# Bulk modulus, volume per atom and shear modulus of crystals of three elements

What follows is a table of bulk modulus, volume per atom and shear modulus for 6 crystals of three elements, computed with PBE in CP2K. The mean atomic mass is not a result of the calculations. It follows directly from the formula.

| crystal | structure | bulk modulus (GPa) | volume per atom (Å³) | shear modulus (GPa) | mean atomic mass (u) |
|---|---|---|---|---|---|
| TaMoC2 | P4/mmm | 333 | 10.736 | 206 | 75.23 |
| LuTaO4 | Cmmm | 183 | 12.970 | 88 | 69.99 |
| ScInN2 | P4/mmm | 177 | 12.401 | 112 | 46.95 |
| HfNiGe2 | Pmc2_1 | 109 | 16.769 | 38 | 95.61 |
| GaIn5P6 | P31m | 61 | 25.667 | 33 | 69.14 |
| Ge4Se3S | P4/mmm | 59 | 22.238 | 45 | 69.94 |

The volume per atom and the shear modulus mostly move in opposite directions here, with a larger volume per atom usually meaning a lower shear modulus. The tendency does not hold for Ge4Se3S and HfNiGe2. Although Ge4Se3S has a larger volume per atom (22.238 Å³ against 16.769 Å³), its shear modulus (45 GPa) is higher than that of HfNiGe2 (38 GPa). The volume per atom ranges from 10.736 Å³ for TaMoC2 up to 25.667 Å³ for GaIn5P6.